### Calculated mean nearest-neighbour distance, degree of spin polarisation near the Fermi level and density for crystals of three elements

Below are mean nearest-neighbour distance, degree of spin polarisation near the Fermi level and density for 7 crystals of three elements. They come from calculations with r2SCAN+rVV10, carried out in the unnamed plane-wave code. The mean atomic mass is not a calculated result. It follows directly from the formula.

```
crystal,structure,mean nearest-neighbour distance (Å),degree of spin polarisation (%),mean atomic mass (u),density (g/cm³)
BaNi3O4,Cmmm,1.9669,99.59,47,5.47
SrVO3,cubic perovskite,2.0737,88.23,37,5.51
NiRuGe,P4/nmm,2.3994,44.97,77,9.89
AlFeCo2,Heusler,2.4439,37.26,50,7.41
PrNi2Si2,I4/mmm,2.4711,4.78,63,6.77
TiAl2Co,I4/mmm,2.6064,54.61,40,4.92
TiMnRh2,Heusler,2.6420,19.52,77,9.02
```

On the whole, the mean nearest-neighbour distance falls as the degree of spin polarisation near the Fermi level rises: where the degree of spin polarisation near the Fermi level is higher, the mean nearest-neighbour distance is mostly smaller. For TiAl2Co and AlFeCo2 the order is different: TiAl2Co has the higher degree of spin polarisation near the Fermi level (54.61 % versus 37.26 %), while its mean nearest-neighbour distance (2.6064 Å) is larger than that of AlFeCo2 (2.4439 Å). BaNi3O4 has the highest degree of spin polarisation near the Fermi level here, at 99.59 %, and PrNi2Si2 the lowest, at 4.78 %.